For 8 films with (100) faces, the band gap, electron affinity and ionisation energy come from calculations with RPBE in SIESTA. The table collects them. These calculations start from structures relaxed with a different method, PBEsol.

| crystal | crystal structure | film | band gap (eV) | electron affinity (eV) | ionisation energy (eV) |
|---|---|---|---|---|---|
| LaCuSeO(100) | P4/nmm | 6.0 Å | 1.146 | 1.9 | 3.019 |
| YSc2InN4(100) | I-4m2 | 11.6 Å | 1.070 | 2.2 | 3.290 |
| HfTiO4(100) | C2/m | 10.1 Å | 2.309 | 3.3 | 5.588 |
| KAg2SbTe4(100) | I-42m | 18.3 Å | 0.485 | 3.8 | 4.312 |
| AlIn2Cu3O6(100) | C2/m | 15.2 Å | 0.485 | 4.2 | 4.719 |
| Nb2O5(100) | C2/m | 12.9 Å | 1.156 | 4.2 | 5.398 |
| Al3As2P(100) | I-4m2 | 9.9 Å | 0.801 | 4.4 | 5.171 |
| HfSnS4(100) | P2_1 | 18.6 Å | 0.642 | 5.7 | 6.304 |

The ionisation energy ranges from 3.019 eV for LaCuSeO(100) to 6.304 eV for HfSnS4(100). In general, a larger electron affinity goes with a higher ionisation energy. An exception to the trend: AlIn2Cu3O6(100) has a larger electron affinity than HfTiO4(100) (4.2 eV against 3.3 eV), but a lower ionisation energy (4.719 eV against 5.588 eV).